# Boron-doped crystals that contain germanium: distance to the site's neighbours and change in volume per atom

For 10 boron-doped crystals that contain germanium, distance to the site's neighbours and change in volume per atom were computed at the PBE level with GPAW, as listed below.

```json
[
  {"crystal": "Ge11Sn", "crystal structure": "P3m1", "defect": "B-doped, cell of 48 atoms", "mean distance to neighbours (Å)": 2.206, "change in volume (%)": -2.34},
  {"crystal": "Si3Ge5Sn2", "crystal structure": "R3m", "defect": "B-doped, cell of 30 atoms", "mean distance to neighbours (Å)": 2.193, "change in volume (%)": -3.17},
  {"crystal": "SiGe3", "crystal structure": "P3m1", "defect": "B-doped, cell of 32 atoms", "mean distance to neighbours (Å)": 2.183, "change in volume (%)": -2.66},
  {"crystal": "BeGeAs2", "crystal structure": "R3m", "defect": "B-doped, cell of 28 atoms", "mean distance to neighbours (Å)": 2.161, "change in volume (%)": -0.87},
  {"crystal": "SiGe7", "crystal structure": "Amm2", "defect": "B-doped, cell of 32 atoms", "mean distance to neighbours (Å)": 2.156, "change in volume (%)": -3.55},
  {"crystal": "Ge", "crystal structure": "diamond", "defect": "B-doped, cell of 32 atoms", "mean distance to neighbours (Å)": 2.155, "change in volume (%)": -3.56},
  {"crystal": "Si3Ge7", "crystal structure": "R3m", "defect": "B-doped, cell of 30 atoms", "mean distance to neighbours (Å)": 2.145, "change in volume (%)": -2.83},
  {"crystal": "Si11Ge", "crystal structure": "C2", "defect": "B-doped, cell of 36 atoms", "mean distance to neighbours (Å)": 2.077, "change in volume (%)": -2.62},
  {"crystal": "Si6Ge5C", "crystal structure": "Pmm2", "defect": "B-doped, cell of 24 atoms", "mean distance to neighbours (Å)": 1.989, "change in volume (%)": -1.23},
  {"crystal": "Si4Ge3C", "crystal structure": "P-43m", "defect": "B-doped, cell of 32 atoms", "mean distance to neighbours (Å)": 1.744, "change in volume (%)": -2.60}
]
```

Knowing the change in volume per atom of an entry says little about its distance to the site's neighbours in this table.